## Data for crystals of two elements: calculated band gaps

Listed here are 9 crystals of two elements with their band gaps. These are calculated values, obtained with LDA in Elk, not measurements. Before these calculations, the structures had been relaxed with another method, r2SCAN+D3(BJ). The mean atomic mass is not a result of the calculations. It follows directly from the chemical formula.

| crystal | structure | mean atomic mass (u) | band gap (eV) |
|---|---|---|---|
| SiC | P6_3/mmc | 20.0 | 1.12 |
| ScCl | R-3m | 40.2 | 0.00 |
| BaS2 | Cmmm | 67.2 | 0.83 |
| NbSe2 | R3m | 83.6 | 0.00 |
| BeS | NiAs type | 20.5 | 1.44 |
| LiCl | zinc blende | 21.2 | 5.75 |
| GaSe | R-3m | 74.3 | 0.59 |
| YCl | zinc blende | 62.2 | 0.00 |
| PtSe2 | CdI2 type | 117.7 | 0.00 |

Broadly, the band gap moves against the mean atomic mass: a higher mean atomic mass mostly goes with a smaller band gap. Compare GaSe with ScCl: the mean atomic mass of GaSe is higher (74.3 u against 40.2 u), while its band gap is larger (0.59 eV against 0.00 eV). This runs against the tendency. The same departure from the tendency also appears for LiCl and SiC: the mean atomic mass of LiCl is higher (21.2 u versus 20.0 u), but its band gap is larger, at 5.75 eV compared with 1.12 eV.